### Films that contain tungsten, calculated surface energy and mean nearest-neighbour distance

The table below lists surface energy and mean nearest-neighbour distance for 11 films that contain tungsten, calculated with SevenNet-l3i5 in SevenNet.

| crystal | crystal structure | film | surface energy (J/m²) | mean nearest-neighbour distance (Å) |
|---|---|---|---|---|
| ZnWO4(010) | P2/c | 5.8 Å | 0.30 | 1.89 |
| TaWN2(11-20) | P3m1 | 7.6 Å | 0.98 | 1.98 |
| TiWN2(10-10) | P-3m1 | 9.9 Å | 1.01 | 2.06 |
| WMoN(100) | I-4m2 | 6.3 Å | 1.92 | 2.06 |
| WN(11-20) | WC type | 8.6 Å | 1.72 | 2.12 |
| Ti5WC6(100) | C2/m | 6.4 Å | 1.86 | 2.15 |
| WP(001) | Pnma | 6.3 Å | 1.63 | 2.47 |
| VWSi4(110) | C2/m | 8.9 Å | 1.85 | 2.50 |
| TiW6(110) | C2/m | 4.3 Å | 4.15 | 2.60 |
| W4Mo(010) | Fmmm | 4.5 Å | 3.18 | 2.68 |
| TaW2(001) | Fmmm | 20.3 Å | 2.89 | 2.71 |

Mean nearest-neighbour distance generally follows surface energy: crystals whose surface energy is higher mostly have a larger mean nearest-neighbour distance. The tendency does not hold for WMoN(100) and WP(001). With surface energy values of 1.92 J/m² and 1.63 J/m², the mean nearest-neighbour distance of WMoN(100) is smaller: 2.06 Å against 2.47 Å. Of all entries, TaW2(001) shows the largest mean nearest-neighbour distance and ZnWO4(010) the smallest: 2.71 Å against 1.89 Å.